Calculated energy above the bulk and layer spacing of sheets that contain lead

The table below lists 8 sheets that contain lead with their energy above the bulk and layer spacing. All values were calculated with rev-vdW-DF2 in VASP.

| crystal | form | energy above the bulk (J/m²) | layer spacing (Å) |
|---|---|---|---|
| PbSeO3 | 2 layers | 0.826 | 4.23 |
| SnPbO2 | 5 layers | 0.777 | 5.02 |
| GePbO2 | 2 layers | 0.336 | 5.66 |
| PbSnS2 | 3 layers | 0.485 | 5.78 |
| ZrPbBr6 | 2 layers | 0.171 | 6.29 |
| PbIBr | 3 layers | 0.187 | 6.72 |
| SnPbSe3 | 3 layers | 0.400 | 9.74 |
| ZnPbO2 | 2 layers | 0.272 | 13.37 |

Crystals with a higher energy above the bulk tend to have a smaller layer spacing, though not in every case. Compare SnPbSe3 with ZrPbBr6: SnPbSe3 has a higher energy above the bulk (0.400 J/m² versus 0.171 J/m²), and still its layer spacing of 9.74 Å is larger than the 6.29 Å of ZrPbBr6. PbSeO3 comes out on top in energy above the bulk, at 0.826 J/m², while ZrPbBr6 sits at the bottom with 0.171 J/m².